## Calculated work function, surface energy, band gap and mean nearest-neighbour distance for films with (11-20) faces

This table covers 10 films with (11-20) faces. Listed are work function, surface energy, band gap and mean nearest-neighbour distance, calculated at the r2SCAN level with VASP 6.6.1.

```json
[
  {"crystal": "HfMoN2(11-20)", "crystal structure": "P-6m2", "film": "5.9 Å", "work function (eV)": 4.02, "surface energy (J/m²)": 2.40, "band gap (eV)": 0.00, "mean nearest-neighbour distance (Å)": 2.0889},
  {"crystal": "GaInN2(11-20)", "crystal structure": "R-3m", "film": "7.8 Å", "work function (eV)": 4.57, "surface energy (J/m²)": 1.78, "band gap (eV)": 0.00, "mean nearest-neighbour distance (Å)": 2.0924},
  {"crystal": "Ag2O(11-20)", "crystal structure": "CdI2 type", "film": "6.2 Å", "work function (eV)": 4.96, "surface energy (J/m²)": 1.05, "band gap (eV)": 0.00, "mean nearest-neighbour distance (Å)": 2.2337},
  {"crystal": "Zr2CN(11-20)", "crystal structure": "R-3m", "film": "4.9 Å", "work function (eV)": 3.22, "surface energy (J/m²)": 3.32, "band gap (eV)": 0.00, "mean nearest-neighbour distance (Å)": 2.2500},
  {"crystal": "NiRu(11-20)", "crystal structure": "R-3m", "film": "5.2 Å", "work function (eV)": 4.57, "surface energy (J/m²)": 2.77, "band gap (eV)": 0.00, "mean nearest-neighbour distance (Å)": 2.4534},
  {"crystal": "PdSe(11-20)", "crystal structure": "NiAs type", "film": "5.7 Å", "work function (eV)": 5.03, "surface energy (J/m²)": 0.56, "band gap (eV)": 0.00, "mean nearest-neighbour distance (Å)": 2.5301},
  {"crystal": "PdTeSe(11-20)", "crystal structure": "P3m1", "film": "7.8 Å", "work function (eV)": 4.75, "surface energy (J/m²)": 0.68, "band gap (eV)": 0.00, "mean nearest-neighbour distance (Å)": 2.5780},
  {"crystal": "NaCrSe2(11-20)", "crystal structure": "R-3m", "film": "5.5 Å", "work function (eV)": 4.37, "surface energy (J/m²)": 0.80, "band gap (eV)": 0.00, "mean nearest-neighbour distance (Å)": 2.5862},
  {"crystal": "CdSn2As2(11-20)", "crystal structure": "R-3m", "film": "8.1 Å", "work function (eV)": 4.64, "surface energy (J/m²)": 0.52, "band gap (eV)": 0.00, "mean nearest-neighbour distance (Å)": 2.6942},
  {"crystal": "Pb2SeS(11-20)", "crystal structure": "R-3m", "film": "6.5 Å", "work function (eV)": 4.36, "surface energy (J/m²)": 0.61, "band gap (eV)": 0.00, "mean nearest-neighbour distance (Å)": 2.8838}
]
```

Mean nearest-neighbour distance and surface energy tend to move in opposite directions: where mean nearest-neighbour distance is larger, surface energy is usually lower. The tendency does not hold for Zr2CN(11-20) and HfMoN2(11-20). With mean nearest-neighbour distance values of 2.2500 Å and 2.0889 Å, the surface energy of Zr2CN(11-20) is higher: 3.32 J/m² against 2.40 J/m².